Table of maximum atomic spin moment, density of states near the Fermi level and mean nearest-neighbour distance for crystals that contain oxygen

For 6 crystals that contain oxygen, the maximum atomic spin moment, density of states near the Fermi level and mean nearest-neighbour distance below were calculated with PBEsol using the unnamed code. Unlike the other columns, the mean atomic mass comes from the formula alone.

```
crystal             max. spin moment of an atom (μB)  DOS within 0.2 eV of the Fermi level (states/eV per atom)  mean atomic mass (u)  mean nearest-neighbour distance (Å)
In2Co3O2 (R-3m)                                  0.2                                                       0.82                  62.6                                 2.06
CuSiO3 (Imm2)                                    0.5                                                       0.43                  27.9                                 1.82
CoHgPb2O4 (P4/mmm)                               1.2                                                       0.53                  92.2                                 2.17
Ba2SrRuO6 (R-3)                                  1.1                                                       0.55                  55.9                                 2.11
Ba2MnFeO6 (P4/mmm)                               2.7                                                       0.32                  48.1                                 2.10
SrTiBi2O6 (P4/mmm)                               1.8                                                       0.36                  64.9                                 2.31
```

As a rule, the maximum atomic spin moment is smaller where the density of states near the Fermi level is higher. CoHgPb2O4 is an exception: its density of states near the Fermi level is higher than that of CuSiO3 (0.53 states/eV per atom against 0.43 states/eV per atom), yet its maximum atomic spin moment is larger (1.2 μB against 0.5 μB). Of these crystals, Ba2MnFeO6 has the largest maximum atomic spin moment, at 2.7 μB, and In2Co3O2 the smallest maximum atomic spin moment, at 0.2 μB.